This table covers 11 crystals that contain copper. Its columns give the net spin moment per atom and degree of spin polarisation near the Fermi level. The numbers come from LDA calculations run in SIESTA. The crystal structures were relaxed before these calculations. This was done with another method, PBEsol. The mean atomic mass is not a calculated result. It follows directly from the chemical formula.

| crystal | structure | mean atomic mass (u) | net moment per atom (μB) | degree of spin polarisation (%) |
|---|---|---|---|---|
| CoNi2Cu2 | R3m | 60.68 | 0.4 | 51 |
| CoCu | CsCl type | 61.24 | 0.7 | 72 |
| Al3CoCu3 | R3m | 47.22 | 0.1 | 7 |
| Co2Cu | I4/mcm | 60.47 | 1.1 | 71 |
| HfVCu2O4 | P4/mmm | 52.56 | 0.3 | 45 |
| Mn3Cu5Ag2 | P4/mmm | 69.83 | 1.1 | 57 |
| CrCuTeSe | P3m1 | 80.53 | 0.8 | 66 |
| NiCu | C2/m | 61.12 | 0.1 | 24 |
| Sr2CoCu2S2O2 | I4/mmm | 50.82 | 0.2 | 69 |
| Co7Cu | P4/mmm | 59.51 | 1.4 | 69 |
| CsVCuN2 | P-4m2 | 55.08 | 0.0 | 1 |

Which crystal has the highest degree of spin polarisation near the Fermi level? The answer is CoCu, with 72 %. The lowest degree of spin polarisation near the Fermi level is found for CsVCuN2, with 1 %. Now compare the degree of spin polarisation near the Fermi level with the net spin moment per atom. Crystals with a higher degree of spin polarisation near the Fermi level mostly have a larger net spin moment per atom as well. This is a tendency, not a strict rule. Here is one exception. The degree of spin polarisation near the Fermi level of CoCu is 72 %, and that of Mn3Cu5Ag2 is 57 %. So CoCu has the higher degree of spin polarisation near the Fermi level. But the net spin moment per atom of CoCu is smaller: 0.7 μB, compared with 1.1 μB for Mn3Cu5Ag2.